## Crystals of four elements: minimum optical phonon frequency, Debye temperature and Poisson's ratio

In this section we look at 11 crystals of four elements, whose minimum optical phonon frequency, Debye temperature and Poisson's ratio were calculated with MACE-MPA-0 in MACE 0.3.16 and are given in the table below.

```
crystal            min. optical phonon at Γ (cm⁻¹)  elastic Debye temperature (K)  Poisson's ratio
ZrHf2TiN4 (P2/m)                                85                            542            0.281
Li2PbAsN (P4/mmm)                              -58                            272            0.301
Ti2ZnCdO6 (R3)                                 113                            443            0.362
CoNiPtSi6 (I4mm)                                59                            338            0.393
Y6ScGaN8 (P2/m)                               -100                            531            0.263
ScZn2Al3O8 (R-3m)                              160                            674            0.293
ZrNbNi4Si4 (Cmmm)                               86                            494            0.298
TaCrMo2N4 (P-6m2)                               93                            615            0.313
SiGe2SnO8 (Cmmm)                               161                            723            0.246
TaNb2VO8 (Cmmm)                                 78                            524            0.324
Cs2NaCuO2 (C2/m)                                53                            135            0.332
```

On the whole, crystals with a higher minimum optical phonon frequency also tend to have a higher Debye temperature, although the trend is not without exceptions. The tendency does not hold for Ti2ZnCdO6 and ZrHf2TiN4. With a higher minimum optical phonon frequency (113 cm⁻¹ against 85 cm⁻¹), Ti2ZnCdO6 still has a lower Debye temperature (443 K against 542 K). We see the same kind of departure in CoNiPtSi6 and Y6ScGaN8. Of the two, CoNiPtSi6 has the higher minimum optical phonon frequency, with 59 cm⁻¹ against -100 cm⁻¹ for Y6ScGaN8, and yet the Debye temperature of CoNiPtSi6, 338 K, is lower than that of Y6ScGaN8, 531 K. In the table, SiGe2SnO8 has the highest minimum optical phonon frequency and Y6ScGaN8 the lowest, with values of 161 cm⁻¹ and -100 cm⁻¹ respectively. The 4 crystals that contain nitrogen have a mean minimum optical phonon frequency of 5 cm⁻¹, while the remaining ones average 101 cm⁻¹.

In the table of phonon frequencies, a negative entry should be read as an imaginary frequency, and an imaginary frequency tells us that the structure is not stable in this form.